The table lists the densities of states near the Fermi level of 10 crystals that contain platinum, calculated with PBE in GPAW 26.7.0. Structural relaxation had been performed beforehand with PBEsol. Values of the mean atomic mass were taken from the formula of each crystal rather than from the calculations.

\begin{tabular}{lrr}
\hline
crystal & DOS within 0.2 eV of the Fermi level (states/eV per atom) & mean atomic mass (u) \\
\hline
Pt6SiGe2 (P-6) & 0.200 & 149.31 \\
PtSn4 (Ccce) & 0.310 & 133.98 \\
PtPb3S4 (Cmmm) & 0.336 & 118.11 \\
NiPtGe2 (P2\_1/m) & 0.350 & 99.76 \\
Al4Pt3 (C2/m) & 0.387 & 99.02 \\
Cd6PtRuC2 (P4/mmm) & 0.642 & 99.46 \\
ScPt3 (Cu3Au type) & 0.674 & 157.55 \\
Co3PtSiS2 (R-3m) & 0.727 & 66.30 \\
V3PtSi4 (Pm) & 0.851 & 57.53 \\
MnFe6Pt (P4/mmm) & 1.088 & 73.14 \\
\hline
\end{tabular}

Crystals with a higher mean atomic mass mostly showed a lower density of states near the Fermi level. The tendency did not hold for ScPt3 compared with PtPb3S4: with a higher mean atomic mass (157.55 u against 118.11 u), ScPt3 had a higher density of states near the Fermi level, 0.674 states/eV per atom against 0.336 states/eV per atom. The extremes of the density of states near the Fermi level were 1.088 states/eV per atom for MnFe6Pt and 0.200 states/eV per atom for Pt6SiGe2.